# Crystals that contain magnesium and their effective electron mass, static permittivity and electronic permittivity

Calculations with PBEsol, carried out in Quantum ESPRESSO, yielded the effective electron mass, static permittivity and electronic permittivity of the 11 crystals that contain magnesium shown in the table. Calculations of this kind do not show whether all of these crystals can be made, and some of them exist only on paper.

| crystal | electron mass (mₑ) | static relative permittivity | electronic relative permittivity |
|---|---|---|---|
| MgCdS2 (P3m1) | 0.189 | 7.99 | 5.07 |
| Mg2Zn2SeS3 (P3m1) | 0.191 | 8.21 | 5.34 |
| Mg3ZnSeS3 (Pmm2) | 0.217 | 7.49 | 4.77 |
| Mg3CdS4 (P-43m) | 0.228 | 7.29 | 4.60 |
| CsKMgTe2 (P-4m2) | 0.252 | 8.44 | 4.96 |
| MgZnO2 (Pm) | 0.260 | 7.62 | 3.87 |
| MgZnO2 (R-3m) | 0.271 | 16.70 | 4.08 |
| CsKMgSe2 (P-4m2) | 0.293 | 8.66 | 4.58 |
| Mg5ZnO6 (Cmmm) | 0.325 | 12.15 | 3.57 |
| Cs2MgZnF6 (Fm-3m) | 0.476 | 8.35 | 2.64 |
| MgCN2 (R-3m) | 0.948 | 8.45 | 3.43 |

A general tendency is observed for the electronic permittivity to fall as the effective electron mass rises. The tendency is not followed by CsKMgSe2 and MgZnO2 (Pm). Although the effective electron mass of CsKMgSe2 is larger (0.293 mₑ against 0.260 mₑ), its electronic permittivity is higher than that of MgZnO2 (Pm) (4.58 against 3.87).

With 0.948 mₑ, the effective electron mass of MgCN2 is the largest in the table. That of MgCdS2, 0.189 mₑ, is the smallest. Averaged over the 4 crystals that contain sulfur, the effective electron mass is 0.206 mₑ, compared with 0.404 mₑ for the rest of the table.